I ran TPSS calculations in VASP 6.6.1 for 11 point defects in crystals that contain tungsten. The table gives their distance to the site's neighbours and density of states near the Fermi level.

| crystal | crystal structure | defect | mean distance to neighbours (Å) | DOS within 0.4 eV of the Fermi level (states/eV per atom) |
|---|---|---|---|---|
| ZrWS2 | Pmm2 | 25% Se | 2.604 | 0.63 |
| W2B | I4/mcm | 25% Re, −2% biaxial strain in the (001) plane | 2.738 | 0.55 |
| W2MoN3 | Amm2 | 16.7% P, +1% biaxial strain in the (001) plane | 2.324 | 0.51 |
| W2Mo3N5 | P-6m2 | 25% Hf | 2.297 | 0.51 |
| W5Mo2 | I4/mmm | 10% Nb | 2.753 | 0.49 |
| TaWMo2P4 | Pmm2 | 25% B | 2.368 | 0.40 |
| Ta3WC2 | P3m1 | Nb-doped, cell of 24 atoms | 2.202 | 0.32 |
| WMoSi3Ge | P4mm | 16.7% In, +0.75% biaxial strain in the (001) plane | 2.735 | 0.27 |
| WMoSi2Ge2 | P4mm | 25% Ga | 2.676 | 0.25 |
| W5Si8Ge2 | I4mm | 20% Nb | 2.694 | 0.20 |
| WB3 | R-3m | 25% V | 2.294 | 0.11 |

There is no clear link between density of states near the Fermi level and distance to the site's neighbours among these crystals. Averaged over the 3 crystals that contain germanium, the distance to the site's neighbours is 2.702 Å. For the rest it is 2.447 Å. The distance to the site's neighbours of W5Mo2 with 10% Nb is the largest here, 2.753 Å. The distance to the site's neighbours of Nb-doped Ta3WC2 is the smallest, 2.202 Å.